### The density, effective hole mass and minimum direct gap of crystals that contain cadmium

The values in the table are the density, effective hole mass and minimum direct gap of 8 crystals that contain cadmium, each calculated with r2SCAN in VASP 6.6.1.

| crystal | structure | density (g/cm³) | hole mass (mₑ) | minimum direct gap (eV) |
|---|---|---|---|---|
| ZnCd4HgTe6 | Pm | 6.010 | 0.17 | 0.8 |
| Cd7Te5Se2 | R3m | 5.624 | 0.24 | 0.7 |
| Cd5HgSe2S4 | P3m1 | 5.424 | 0.30 | 0.8 |
| Cd3Se2S | Cm | 5.262 | 0.33 | 1.2 |
| MgCdTe2 | P-4m2 | 4.716 | 0.34 | 2.0 |
| Zn2Cd2Se3S | Pm | 5.208 | 0.35 | 1.4 |
| LiInCd2Se4 | I-42m | 4.979 | 0.38 | 1.6 |
| InCdS2Cl | P2/m | 4.472 | 1.03 | 1.2 |

Where the effective hole mass was larger, the density was usually lower. The tendency did not hold for Zn2Cd2Se3S and MgCdTe2. Although Zn2Cd2Se3S had the larger effective hole mass, 0.35 mₑ against 0.34 mₑ, its density was higher (5.208 g/cm³ against 4.716 g/cm³). No crystal in the table exceeded the effective hole mass of InCdS2Cl, which came to 1.03 mₑ, and none fell below the 0.17 mₑ of ZnCd4HgTe6. For the 3 crystals that contain tellurium, the average effective hole mass was 0.25 mₑ. The remaining crystals averaged 0.48 mₑ.